Calculated net spin moment per atom and mean nearest-neighbour distance for films with (111) faces

This entry records net spin moment per atom and mean nearest-neighbour distance of 10 films with (111) faces. The values were calculated with PBE, using VASP.

| crystal | crystal structure | film | net moment per atom (μB) | mean nearest-neighbour distance (Å) |
|---|---|---|---|---|
| Ti2Al3(111) | – | 12 Å, Ti at the surface | 0.45 | 2.79 |
| MnPt3(111) | Cu3Au type | 6.8 Å | 1.16 | 2.75 |
| Au7Mo2(111) | – | 9 Å, Mo at the surface | 0.06 | 2.72 |
| CoPd3(111) | Cu3Au type | 6.7 Å | 0.77 | 2.66 |
| Ni2Pt3(111) | – | 12 Å, Ni at the surface | 0.52 | 2.62 |
| Fe3Pt(111) | Cu3Au type | 8.6 Å | 2.20 | 2.61 |
| MnNi3(111) | Cu3Au type | 6.2 Å | 1.36 | 2.49 |
| Ni(111) | fcc | 22.3 Å | 0.62 | 2.48 |
| Co(111) | – | 8 Å, Co at the surface | 1.69 | 2.43 |
| Fe(111) | bcc | 8.2 Å | 2.48 | 2.39 |

A tendency showed between mean nearest-neighbour distance and net spin moment per atom: as one rose, the other mostly fell. Against this tendency, MnPt3(111) had a larger mean nearest-neighbour distance than Ni2Pt3(111) (2.75 Å and 2.62 Å) but a larger net spin moment per atom (1.16 μB and 0.52 μB). The mean nearest-neighbour distance was almost equal for Ni2Pt3(111) and Fe3Pt(111), at 2.62 Å and 2.61 Å, while the net spin moment per atom differed clearly, at 0.52 μB and 2.20 μB.